The table below lists the lattice parameter b, lattice parameter a and density of states near the Fermi level I have calculated so far for 9 crystals of space group Pmmm that contain silicon, using PBE in the unnamed plane-wave code. The mean atomic mass column is taken from the formulas and not from any of the runs.

\begin{tabular}{lrrrr}
\hline
crystal & mean atomic mass (u) & b (Å) & a (Å) & DOS within 0.2 eV of the Fermi level (states/eV per atom) \\
\hline
TaCoSi2 & 74 & 3.6940 & 3.5262 & 0.73 \\
NbCoSi2 & 52 & 3.7285 & 3.5080 & 0.76 \\
VCoSi2 & 42 & 3.7412 & 3.2762 & 0.89 \\
HfPdWSi & 124 & 4.2257 & 3.4876 & 0.56 \\
Ti3VSi4 & 38 & 4.2592 & 3.5370 & 0.65 \\
HfTi3Si4 & 54 & 4.3645 & 3.6938 & 0.55 \\
HfTi2VSi4 & 55 & 4.4120 & 3.6116 & 0.60 \\
ZrHfTi2Si4 & 60 & 4.4638 & 3.7765 & 0.55 \\
HfTi2NbSi4 & 60 & 4.5228 & 3.6720 & 0.59 \\
\hline
\end{tabular}

On the whole, a smaller lattice parameter a is mostly found in the crystals whose density of states near the Fermi level is higher. The trend does not hold for Ti3VSi4 and HfPdWSi. Although the density of states near the Fermi level of Ti3VSi4 is higher (0.65 states/eV per atom compared with 0.56 states/eV per atom), its lattice parameter a of 3.5370 Å is larger than the 3.4876 Å of HfPdWSi. For the series VCoSi2 0.89 states/eV per atom, NbCoSi2 0.76 states/eV per atom, TaCoSi2 0.73 states/eV per atom, in which a single element moves down its group, each step gives a smaller value of density of states near the Fermi level.

Calculations of this kind do not show whether all of these crystals can be made, and some of them exist only on paper.